Calculated band gaps: crystals of space group R3m

For 8 crystals of space group R3m, we calculated the band gaps with WC, using Elk. The results are collected in the table. The crystal structures were relaxed beforehand with r2SCAN, a different method from the one used for these calculations. You do not need a calculation for the mean atomic mass: it is determined by the formula alone.

| crystal | band gap (eV) | mean atomic mass (u) |
|---|---|---|
| BaTiO3 | 2.46 | 46.64 |
| AlInAsP | 1.08 | 61.92 |
| GaAlAs2 | 0.77 | 61.64 |
| GaAlSb2 | 0.21 | 85.06 |
| CuSiAsS | 0.15 | 49.65 |
| In2SbAs | 0.00 | 106.58 |
| BiSb | 0.00 | 165.37 |
| CoNiPt2Si2 | 0.00 | 93.99 |

If you split the table into the 3 crystals that contain antimony and the rest, the mean band gap is 0.07 eV for the first group and 0.89 eV for the second. On the whole, the band gap falls as the mean atomic mass rises: where the mean atomic mass is higher, the band gap is mostly smaller. AlInAsP and CuSiAsS go against this tendency. The mean atomic mass is 61.92 u for AlInAsP and 49.65 u for CuSiAsS, so it is higher for AlInAsP, but the band gap of AlInAsP is larger: 1.08 eV compared with 0.15 eV.